## Calculated mean nearest-neighbour distance and density of crystals that contain oxygen

We calculated the mean nearest-neighbour distance and density of 10 crystals that contain oxygen with rigid-ion Morse in LAMMPS 22 Jul 2025 and give the results in the table. The mean atomic mass is not a calculated result. It follows directly from the formula.

| crystal | structure | mean nearest-neighbour distance (Å) | mean atomic mass (u) | density (g/cm³) |
|---|---|---|---|---|
| Li8SiO6 | P6_3cm | 1.84 | 12 | 2.15 |
| Si6GeSnO16 | C2 | 1.61 | 26 | 2.87 |
| MgZnO2 | Pc | 1.97 | 30 | 4.26 |
| ZrO2 | C2/m | 2.05 | 41 | 4.53 |
| MgZn2O3 | R3 | 1.96 | 34 | 4.77 |
| MgZn5O6 | C222 | 1.96 | 37 | 5.28 |
| Ba2Sr2CaO5 | Cm | 2.49 | 57 | 5.32 |
| Zr3GeO8 | I-42m | 1.95 | 40 | 5.92 |
| TiGe2SnO8 | Cmm2 | 1.92 | 37 | 5.93 |
| ZnSnO3 | R3c | 2.02 | 46 | 6.99 |

The mean nearest-neighbour distance is largest for Ba2Sr2CaO5 (2.49 Å) and smallest for Si6GeSnO16 (1.61 Å). Crystals with a higher mean atomic mass mostly have a larger mean nearest-neighbour distance as well, though not in every case. Zr3GeO8 and MgZnO2 go the other way. Although the mean atomic mass of Zr3GeO8 is higher (40 u versus 30 u), its mean nearest-neighbour distance of 1.95 Å is smaller than the 1.97 Å found for MgZnO2.